The table below lists the outward shift of the neighbours and maximum shift of a host atom of 11 point defects in crystals that contain gallium, all calculated with GFN1-xTB in tblite 0.8.0.

<table>
<tr><th>crystal</th><th>crystal structure</th><th>defect</th><th>mean outward shift of neighbours (Å)</th><th>max. shift of a host atom (Å)</th></tr>
<tr><td>Ga2InAs3</td><td>Imm2</td><td>In vacancy, cell of 29 atoms</td><td>-0.453</td><td>0.72</td></tr>
<tr><td>GaIn3AsP3</td><td>R3m</td><td>As vacancy, cell of 31 atoms</td><td>-0.483</td><td>0.53</td></tr>
<tr><td>AlGa7As8</td><td>Cm</td><td>Ga vacancy (site 4 of 5), cell of 31 atoms</td><td>-0.125</td><td>0.17</td></tr>
<tr><td>Al5GaAs3P3</td><td>P3m1</td><td>Ga-on-Al antisite (site 3 of 5), cell of 48 atoms</td><td>0.062</td><td>0.06</td></tr>
<tr><td>AlGa3As2P2</td><td>R3m</td><td>As-on-P antisite (site 2 of 2), cell of 32 atoms</td><td>0.037</td><td>0.04</td></tr>
<tr><td>AlGaInAs3</td><td>P3m1</td><td>Ga-on-Al antisite, cell of 24 atoms</td><td>0.067</td><td>0.16</td></tr>
<tr><td>GaP</td><td>wurtzite</td><td>P-on-Ga antisite, −1.5% biaxial strain in the (0001) plane, cell of 36 atoms</td><td>0.014</td><td>0.24</td></tr>
<tr><td>GaAlP2</td><td>Cm</td><td>Al-on-Ga antisite (site 2 of 2), cell of 32 atoms</td><td>-0.056</td><td>0.07</td></tr>
<tr><td>Al3Ga2SbAs4</td><td>R3m</td><td>As vacancy (site 2 of 4), cell of 29 atoms</td><td>-0.519</td><td>0.98</td></tr>
<tr><td>Ga3AlAs4</td><td>I-42m</td><td>Al vacancy, cell of 39 atoms</td><td>-0.089</td><td>0.09</td></tr>
<tr><td>Ga5InAs6</td><td>P31m</td><td>Ga vacancy (site 2 of 2), cell of 35 atoms</td><td>-0.217</td><td>0.28</td></tr>
</table>

At the top end for outward shift of the neighbours is the Ga-on-Al antisite in AlGaInAs3 with 0.067 Å. At the bottom is the As vacancy in Al3Ga2SbAs4 with -0.519 Å. Crystals with a larger outward shift of the neighbours mostly have a smaller maximum shift of a host atom, though not in every case. A case that breaks the pattern is the Ga-on-Al antisite in AlGaInAs3. Its outward shift of the neighbours is larger than that of the As-on-P antisite in AlGa3As2P2 (0.067 Å vs. 0.037 Å), and still its maximum shift of a host atom is larger, 0.16 Å against 0.04 Å for the As-on-P antisite in AlGa3As2P2.